Below are 7 films that contain molybdenum with their work function and density of states near the Fermi level, all computed with rSCAN using GPAW 26.7.0. Relaxation of the structures had been done earlier, with PBEsol.

```
crystal         crystal structure                     film  work function (eV)  DOS within 0.2 eV of the Fermi level (states/eV per atom)
NiMo(110)                  P4/mmm                   11.1 Å               4.390                                                      0.947
WMoSi4(110)                  Cmme                    3.9 Å               5.074                                                      0.554
Ta2Cr3Mo5(010)                  –  11 Å, Ta at the surface               5.110                                                      0.774
CrMo(010)                       –  11 Å, Cr at the surface               4.696                                                      0.857
WMoN(100)                   I-4m2                    4.2 Å               4.095                                                      0.806
MoSiGe(110)                  I4mm                   11.5 Å               4.235                                                      0.459
MoGe2(001)                 I4/mmm                   16.4 Å               4.554                                                      0.372
```

No consistent trend links density of states near the Fermi level and work function in these data. No crystal in the table exceeds Ta2Cr3Mo5(010) in work function (5.110 eV), and none falls below WMoN(100) (4.095 eV).